**Maximum shift of a host atom, defect formation energy and outward shift of the neighbours of germanium vacancies**

The table below holds maximum shift of a host atom, defect formation energy and outward shift of the neighbours for 12 germanium vacancies. All values were calculated with PET-OMat-S using UPET 0.3.1.

| crystal | crystal structure | defect | max. shift of a host atom (Å) | defect formation energy (eV) | mean outward shift of neighbours (Å) |
|---|---|---|---|---|---|
| VGe3 | Pm-3n | Ge vacancy, cell of 31 atoms | 0.3 | -0.24 | -0.08 |
| GeSiC2 | R3m | Ge vacancy, cell of 27 atoms | 0.2 | 4.68 | 0.17 |
| GeSb2Se4 | R-3m | Ge vacancy, cell of 27 atoms | 0.9 | 0.47 | -0.05 |
| Si4Ge | R3m | Ge vacancy (site 2 of 2), cell of 29 atoms | 0.6 | 3.47 | -0.36 |
| SrCaGe | Pnma | Ge vacancy, cell of 23 atoms | 0.1 | 2.64 | 0.05 |
| SiGe4 | I-4m2 | Ge vacancy (site 1 of 5), cell of 49 atoms | 0.4 | 3.36 | -0.38 |
| Si3Ge | R-3m | Ge vacancy, cell of 31 atoms | 0.1 | 2.92 | 0.10 |
| SiGe6Sn5 | P31m | Ge vacancy (site 3 of 3), cell of 35 atoms | 0.5 | 2.01 | -0.29 |
| GeO2 | P4_2/mnm | Ge vacancy, cell of 47 atoms | 0.1 | 11.23 | 0.08 |
| WSiGe | Fmm2 | Ge vacancy (next to 2 Ge, 3 Si and 5 W), cell of 26 atoms | 0.1 | 1.40 | -0.01 |
| Si2Ge5Sn | P3m1 | Ge vacancy (next to 3 Si and 1 Sn), cell of 31 atoms | 2.2 | 1.33 | -0.55 |
| Ni6SiGe | P4/mmm | Ge vacancy, cell of 31 atoms | 0.0 | 2.88 | -0.02 |

In most rows a larger maximum shift of a host atom goes with a smaller outward shift of the neighbours. The Ge vacancy in GeSiC2 and the Ge vacancy in Ni6SiGe go against the trend. Maximum shift of a host atom: 0.2 Å and 0.0 Å. Outward shift of the neighbours: 0.17 Å and -0.02 Å, so the outward shift of the neighbours of the Ge vacancy in GeSiC2 is larger. Range of maximum shift of a host atom: from 0.0 Å for the Ge vacancy in Ni6SiGe to 2.2 Å for the Ge vacancy in Si2Ge5Sn. The defects considered carry no charge, and their energies assume atoms exchanged with the pure elements.